**Table of band gaps: crystals that contain indium**

This table collects 16 crystals that contain indium. Their band gaps were calculated with SIESTA 5.4.2 at the WC level. We started from structures that had been relaxed with LDA. Unlike the other columns, the mean atomic mass is worked out from the formula alone.

```
crystal      structure  band gap (eV)  mean atomic mass (u)
ScInN2            R-3m          1.850                 46.95
Ga2InN3           P3m1          0.473                 49.38
Cs2In2Br3F3        R3m          2.380                 79.22
GaIn5As2P4          Pm          0.384                 76.46
GaInO3        P6_3/mmc          1.644                 46.51
ScGa2InO6           R3          2.969                 39.52
ScInN2          Pna2_1          2.199                 46.95
GaIn5As6            Pm          0.000                 91.11
ScInCu2O4        P-3m1          0.838                 43.86
GaInSbAs           R3m          0.000                 95.31
GaIn5P6             Pm          0.812                 69.14
AlGa2InS6           R3          1.127                 47.36
ScAlInN3          C2/m          2.144                 38.13
GaIn5As3P3          Pm          0.310                 80.13
GaIn5As5P           Pm          0.000                 87.45
Sc2InN3         I4/mmm          0.421                 41.13
```

Crystals with a larger band gap tend to have a lower mean atomic mass, though not in every case. The trend does not hold for Cs2In2Br3F3 and Sc2InN3. Cs2In2Br3F3 has a larger band gap than Sc2InN3 (2.380 eV and 0.421 eV). Its mean atomic mass of 79.22 u is still higher than the 41.13 u of Sc2InN3.